## Refractive index at 193 nm, extinction coefficient at 589 nm, refractive index at 589 nm and onset of strong absorption calculated for crystals of two elements

The table below lists the refractive index at 193 nm, extinction coefficient at 589 nm, refractive index at 589 nm and onset of strong absorption of 7 crystals of two elements, all calculated with PBEsol in VASP 6.6.1.

| crystal | structure | refractive index at 193 nm | extinction coefficient at 589 nm | refractive index at 589 nm | onset of absorption above 10 per μm (eV) |
|---|---|---|---|---|---|
| SiC | P3m1 | 4.03 | 0.00 | 2.84 | 4.5 |
| BeS | P4_2/mnm | 3.76 | 0.00 | 2.48 | 5.2 |
| BaO | NiAs type | 2.44 | 0.00 | 2.34 | 3.7 |
| TiO2 | Pbca | 2.26 | 0.00 | 3.01 | 3.0 |
| Mg2C3 | Pnnm | 1.85 | 0.00 | 2.93 | 2.9 |
| CdS | rock salt | 1.41 | 0.13 | 3.62 | 2.5 |
| AlAs | wurtzite | 1.11 | 0.09 | 3.77 | 2.8 |

The highest onset of strong absorption in the table belongs to BeS (5.2 eV), the lowest to CdS (2.5 eV). As a broad tendency, the crystals with the higher refractive index at 193 nm are also those with the higher onset of strong absorption, but the tendency admits exceptions. One departure from the rule is found in SiC, whose refractive index at 193 nm of 4.03 is higher than the 3.76 of BeS, while its onset of strong absorption of 4.5 eV is lower than the 5.2 eV of BeS.